Calculated band gap and ionisation energy for sheets that contain hydrogen

Values of band gap and ionisation energy for 10 sheets that contain hydrogen follow. They were calculated with PBE+D3(BJ) in Quantum ESPRESSO.

| crystal | form | band gap (eV) | ionisation energy (eV) |
|---|---|---|---|
| Mg4H2O5 | single layer | 2.613 | 3.63 |
| MgH2O2 | 2 layers | 3.332 | 4.48 |
| HC | 4 layers | 3.542 | 4.77 |
| CaH2O2 | 2 layers | 3.732 | 4.82 |
| Na2SnH6O6 | single layer | 3.901 | 5.97 |
| AlHO2 | single layer | 4.279 | 5.68 |
| SrH4O3 | single layer | 4.390 | 5.80 |
| MgAl2H8 | single layer | 4.678 | 7.84 |
| LiPH2O2 | single layer | 5.393 | 6.30 |
| H3OF | 2 layers | 7.015 | 8.91 |

In most cases a crystal with a larger band gap also has a higher ionisation energy. AlHO2 is an exception: its band gap is larger than that of Na2SnH6O6 (4.279 eV against 3.901 eV), yet its ionisation energy is lower (5.68 eV against 5.97 eV).

The mean band gap is 3.541 eV among the 3 crystals that contain magnesium and 4.607 eV among the others. H3OF has the largest band gap (7.015 eV), Mg4H2O5 the smallest band gap (2.613 eV).